### Calculated band gap and mean nearest-neighbour distance for sheets that contain cadmium

This table holds calculated values of the band gap and mean nearest-neighbour distance for 16 sheets that contain cadmium. The calculations were done in SIESTA 5.4.2 at the LDA level.

| crystal | form | band gap (eV) | mean nearest-neighbour distance (Å) |
|---|---|---|---|
| CdO | single layer | 0.000 | 2.19 |
| Cd2AsCl | single layer | 0.000 | 2.58 |
| Cd2AsBr | single layer | 0.000 | 2.61 |
| CdSn5O6 | 2 layers | 0.268 | 2.18 |
| CdPbTe2 | 3 layers | 0.372 | 2.85 |
| Cd2AsI | single layer | 0.387 | 2.65 |
| CdSn3O4 | 2 layers | 0.506 | 2.18 |
| CdNi2Br6 | single layer | 0.580 | 2.51 |
| CdGe5O6 | single layer | 1.440 | 1.99 |
| CdSnO2 | single layer | 1.842 | 2.18 |
| CdI2 | single layer | 2.423 | 2.95 |
| CdPb5O6 | single layer | 2.430 | 2.25 |
| CdF2 | turned 180°, F over Cd | 3.161 | 2.23 |
| Zn3CdBr8 | single layer | 3.561 | 2.60 |
| CdCl2 | parallel, Cl over Cd | 3.882 | 2.60 |
| Zn3CdCl8 | 2 layers | 4.364 | 2.46 |

The band gap of CdI2 (2.423 eV) is close to that of CdPb5O6 (2.430 eV). Their mean nearest-neighbour distance, however, is quite different, 2.95 Å for CdI2 and 2.25 Å for CdPb5O6. We find no clear connection between the band gap and the mean nearest-neighbour distance in these crystals. The mean band gap is 0.129 eV among the 3 crystals that contain arsenic and 1.910 eV among the rest.